Data for crystals that contain nickel: formation energy, transverse speed of sound and Young's modulus

Values of formation energy, transverse speed of sound and Young's modulus are given for 10 crystals that contain nickel. They were obtained from PBEsol calculations run in VASP.

\begin{tabular}{lrrrr}
\hline
crystal & structure & formation energy (eV/atom) & transverse speed of sound (km/s) & Young's modulus (GPa) \\
\hline
Al3Ni2Rh & P4/mmm & -0.8066 & 3.64 & 233 \\
Al3Ni2Ru & P4/mmm & -0.6827 & 3.86 & 255 \\
SrTaNiAs2 & I-4m2 & -0.6335 & 1.88 & 75 \\
NiSi & Pnma & -0.5916 & 3.72 & 220 \\
Ti2NiRh & P4/mmm & -0.5607 & 2.54 & 138 \\
Al2Ni & P-3m1 & -0.3138 & 3.40 & 140 \\
CdNiSn2 & P-3m1 & -0.1607 & 2.11 & 96 \\
InNiBi & half-Heusler & -0.0573 & 1.71 & 78 \\
CoNiPt & P3m1 & 0.0140 & 2.86 & 300 \\
NiPtRu2 & P-6m2 & 0.1584 & 2.73 & 288 \\
\hline
\end{tabular}

No crystal in the table exceeds CoNiPt in Young's modulus (300 GPa), and none falls below SrTaNiAs2 (75 GPa). Crystals with a higher transverse speed of sound tend to have a higher Young's modulus. An exception is NiSi: its transverse speed of sound is higher than that of CoNiPt (3.72 km/s against 2.86 km/s), yet its Young's modulus is lower (220 GPa against 300 GPa).